## Electron–phonon coupling constant, electron mean free path at 300 K, volume per atom and c-axis phonon-limited resistivity at 300 K of crystals of space group P6_3/mmc

The table gives calculated values for 9 crystals of space group P6_3/mmc. It shows the electron–phonon coupling constant, electron mean free path at 300 K, volume per atom and c-axis phonon-limited resistivity at 300 K. We used PBEsol in the unnamed plane-wave code for all of them.

| crystal | electron–phonon coupling λ | electron mean free path at 300 K (nm) | volume per atom (Å³) | c-axis phonon-limited resistivity at 300 K (μΩ cm) |
|---|---|---|---|---|
| Ag3Au | 0.167 | 35 | 16.75 | 3 |
| Ti2AlN | 0.266 | 9 | 12.87 | 22 |
| VRh3 | 0.277 | 10 | 13.21 | 10 |
| Ti2InB | 0.339 | 6 | 15.80 | 77 |
| IrRu3 | 0.401 | 8 | 13.49 | 6 |
| Rh | 0.404 | 6 | 13.53 | 7 |
| ZrNi2Sb | 0.441 | 4 | 15.50 | 140 |
| V2GeC | 0.442 | 5 | 11.53 | 29 |
| Ru3W | 0.711 | 4 | 13.87 | 15 |

For these crystals, the volume per atom does not follow the electron–phonon coupling constant in any clear way. In the table, the volume per atom ranges from 11.53 Å³ for V2GeC to 16.75 Å³ for Ag3Au. So Ag3Au has the largest volume per atom and V2GeC the smallest volume per atom.